Worked example with crystals of space group P3m1 that contain nitrogen: c-axis phonon-limited resistivity at 300 K, elastic constant C11 and maximum zone-centre phonon frequency without LO shift

The table below lists the c-axis phonon-limited resistivity at 300 K, elastic constant C11 and maximum zone-centre phonon frequency without LO shift of 9 crystals of space group P3m1 that contain nitrogen, all calculated with PBEsol in the unnamed plane-wave code.

| crystal | c-axis phonon-limited resistivity at 300 K (μΩ cm) | C11 (GPa) | max. phonon at Γ, no LO shift (cm⁻¹) |
|---|---|---|---|
| Ti3Al2RuN2 | 221.6 | 282 | 604.85 |
| Ti3NbAl2N2 | 66.5 | 321 | 607.66 |
| ZrHfTiN3 | 16.6 | 491 | 558.78 |
| ZrHf2WN4 | 67.7 | 504 | 618.26 |
| HfNbCN | 15.5 | 551 | 721.13 |
| Ti2NbCN2 | 21.9 | 553 | 664.31 |
| Nb3VCN3 | 59.6 | 560 | 685.71 |
| ZrNb2WN4 | 165.3 | 572 | 650.76 |
| HfNbV2N4 | 181.8 | 574 | 689.66 |

As a general pattern, the maximum zone-centre phonon frequency without LO shift tends to be higher where the elastic constant C11 is higher. Some crystals may not follow it. Looking closely, ZrNb2WN4 and HfNbCN do not fit the pattern. The elastic constant C11 is 572 GPa for ZrNb2WN4 and 551 GPa for HfNbCN, while the maximum zone-centre phonon frequency without LO shift is 650.76 cm⁻¹ for ZrNb2WN4 and 721.13 cm⁻¹ for HfNbCN, so the maximum zone-centre phonon frequency without LO shift of ZrNb2WN4 is lower. A quick scan shows that the elastic constant C11 ranges from 282 GPa for Ti3Al2RuN2 up to 574 GPa for HfNbV2N4. On average, the elastic constant C11 is 412 GPa for the 4 crystals that contain titanium and 552 GPa for the remaining ones.